## Calculated maximum atomic spin moment and density of states near the Fermi level of films that contain iron

My calculations with revPBE in GPAW 26.7.0 gave the maximum atomic spin moment and density of states near the Fermi level of the 11 films that contain iron shown in the table. All structures were taken from an earlier relaxation with PBEsol.

```
crystal         crystal structure                     film  max. spin moment of an atom (μB)  DOS within 0.2 eV of the Fermi level (states/eV per atom)
Fe4Co(100)                      –  11 Å, Fe at the surface                             2.726                                                       0.75
MnFe3B4(001)                    –   8 Å, Mn at the surface                             2.608                                                       0.60
FeRh(110)                       –  10 Å, Fe at the surface                             3.175                                                       0.85
Fe2B(101)                  I4/mcm                    8.0 Å                             2.409                                                       0.76
MnFeRh2(110)                    –   8 Å, Fe at the surface                             3.260                                                       1.03
FeO(101)                 P4_2/mmc                    9.7 Å                             3.070                                                       0.72
Fe3NiB4(001)                    –   8 Å, Ni at the surface                             1.775                                                       0.65
Fe2As(001)                 P4/nmm                   11.6 Å                             2.476                                                       0.88
Mn2Fe3Rh5(110)                  –  10 Å, Mn at the surface                             3.673                                                       0.94
Fe2Co5(100)                  C2/m                    4.1 Å                             2.763                                                       0.94
FeB(001)                     Pnma                    5.9 Å                             1.946                                                       0.58
```

When I compared the maximum atomic spin moment with the density of states near the Fermi level, a larger maximum atomic spin moment was most of the time linked to a higher density of states near the Fermi level. An example that breaks the pattern is FeO(101) compared with Fe2As(001). Its maximum atomic spin moment (3.070 μB) is larger than that of Fe2As(001) (2.476 μB), and still its density of states near the Fermi level (0.72 states/eV per atom) is lower than the 0.88 states/eV per atom of Fe2As(001).

Fe4Co(100) and Fe2Co5(100) have nearly the same maximum atomic spin moment (2.726 μB and 2.763 μB), but their densities of states near the Fermi level are clearly different, at 0.75 states/eV per atom and 0.94 states/eV per atom. For the 4 crystals that contain boron, I got a mean density of states near the Fermi level of 0.65 states/eV per atom, compared with 0.87 states/eV per atom for all other crystals in the table.